For 9 point defects in crystals that contain silicon, the maximum shift of a host atom, outward shift of the neighbours and defect formation energy were calculated with MACE-MPA-0, using MACE 0.3.16, and the results are collected in the following table.

| crystal | crystal structure | defect | max. shift of a host atom (Å) | mean outward shift of neighbours (Å) | defect formation energy (eV) |
|---|---|---|---|---|---|
| Si2Ge | C2/m | Ge vacancy (next to 3 Ge and 1 Si), cell of 71 atoms | 0.40 | −0.3 | 2.15 |
| MgSiAs2 | I-42d | Si-on-Mg antisite, cell of 32 atoms | 0.10 | −0.1 | 1.94 |
| Hf2SiSnO8 | Imm2 | O vacancy (site 4 of 4), cell of 23 atoms | 0.78 | −0.1 | 4.19 |
| Si2GeSn | P-4m2 | Si-on-Ge antisite, cell of 32 atoms | 0.03 | 0.0 | 0.00 |
| CoNiSi4 | R-3m | Co-on-Ni antisite, cell of 24 atoms | 0.04 | 0.0 | −0.39 |
| CoSi | P2_13 | Co-on-Si antisite, cell of 32 atoms | 0.12 | 0.0 | 2.78 |
| PdSi | Pnma | Si-on-Pd antisite, cell of 32 atoms | 0.07 | 0.0 | 1.29 |
| NiPtSi | I-4m2 | Ni-on-Si antisite, cell of 24 atoms | 0.05 | 0.0 | 2.48 |
| Si5SnC6 | P3m1 | Si vacancy (site 3 of 5), cell of 35 atoms | 0.31 | 0.3 | 5.69 |

In general, the maximum shift of a host atom increases with the defect formation energy, although the correspondence is not strict. One departure concerns the Co-on-Si antisite in CoSi and the Ge vacancy in Si2Ge. With a defect formation energy of 2.78 eV, the Co-on-Si antisite in CoSi exceeds the Ge vacancy in Si2Ge (2.15 eV), while its maximum shift of a host atom, at 0.12 Å, is smaller than that of the Ge vacancy in Si2Ge, at 0.40 Å. At the extremes of the table are the Si vacancy in Si5SnC6, whose defect formation energy of 5.69 eV is the highest defect formation energy listed, and the Co-on-Ni antisite in CoNiSi4, whose defect formation energy of −0.39 eV is the lowest defect formation energy.